**Crystals of space group P31m: longitudinal speed of sound, minimum optical phonon frequency and volume per atom**

Using UPET 0.3.1 with PET-OMAD-S, we computed the longitudinal speed of sound, minimum optical phonon frequency and volume per atom of 13 crystals of space group P31m. The results are listed in the table.

<table>
<tr><th>crystal</th><th>longitudinal speed of sound (km/s)</th><th>min. optical phonon at Γ (cm⁻¹)</th><th>volume per atom (Å³)</th></tr>
<tr><td>Al6PN5</td><td>9.670</td><td>198.74</td><td>11.7</td></tr>
<tr><td>Al6P5N</td><td>7.769</td><td>92.57</td><td>18.3</td></tr>
<tr><td>TaVCN</td><td>6.998</td><td>160.94</td><td>9.8</td></tr>
<tr><td>Ga6PN5</td><td>6.939</td><td>122.24</td><td>12.6</td></tr>
<tr><td>Ti5NbC3</td><td>6.709</td><td>214.65</td><td>13.1</td></tr>
<tr><td>TaNbCN</td><td>6.649</td><td>148.26</td><td>11.0</td></tr>
<tr><td>TiTaN</td><td>6.009</td><td>129.78</td><td>12.5</td></tr>
<tr><td>AlGa2In3P6</td><td>5.248</td><td>59.08</td><td>22.8</td></tr>
<tr><td>HfTaN</td><td>5.039</td><td>93.15</td><td>14.0</td></tr>
<tr><td>Mg6Te2SeS3</td><td>4.467</td><td>57.78</td><td>26.3</td></tr>
<tr><td>Be5CdTe6</td><td>4.200</td><td>51.40</td><td>23.8</td></tr>
<tr><td>GaIn5As6</td><td>3.987</td><td>40.09</td><td>27.3</td></tr>
<tr><td>Zn3Hg3TeSe2S3</td><td>3.541</td><td>32.49</td><td>24.6</td></tr>
</table>

I found that a larger volume per atom usually went together with a lower minimum optical phonon frequency. An exception to this was Ti5NbC3: its volume per atom (13.1 Å³) was larger than that of TaNbCN (11.0 Å³), but its minimum optical phonon frequency (214.65 cm⁻¹) was higher than that of TaNbCN (148.26 cm⁻¹). The mean minimum optical phonon frequency was 174.62 cm⁻¹ for the 3 crystals that contain carbon and 87.73 cm⁻¹ for the remaining ones.